### Comparing density and mean nearest-neighbour distance across crystals that contain tantalum

We used VASP with PBEsol to calculate the density and mean nearest-neighbour distance of 12 crystals that contain tantalum. The table shows what came out.

| crystal | structure | density (g/cm³) | mean nearest-neighbour distance (Å) |
|---|---|---|---|
| TaNbSb2 | Cc | 10.387 | 2.7722 |
| YTaS2O2 | R-3m | 6.777 | 2.2707 |
| TaNbSiGe | Pmm2 | 9.656 | 2.6622 |
| TaNb3Ge4Sn2Sb2 | I4mm | 9.119 | 2.7345 |
| TaNbSe8I | I422 | 6.039 | 2.5222 |
| KLi4TaO5 | P-1 | 4.579 | 1.9891 |
| Zr2Ta3NbSn2 | Pm | 11.404 | 2.7100 |
| TiTaCo9W | P3m1 | 11.644 | 2.4929 |
| Ta2Nb2VN5 | C2/m | 10.925 | 2.1269 |
| ScTa2VO8 | Imm2 | 7.126 | 1.9745 |
| TaAl | P-3m1 | 10.192 | 2.8125 |
| Ta2Nb2Mo2C3 | C2/m | 10.824 | 2.1378 |

Looking at the mean nearest-neighbour distance, the two ends are TaAl (2.8125 Å) and ScTa2VO8 (1.9745 Å). In this table we could not see any clear relation between the density and the mean nearest-neighbour distance.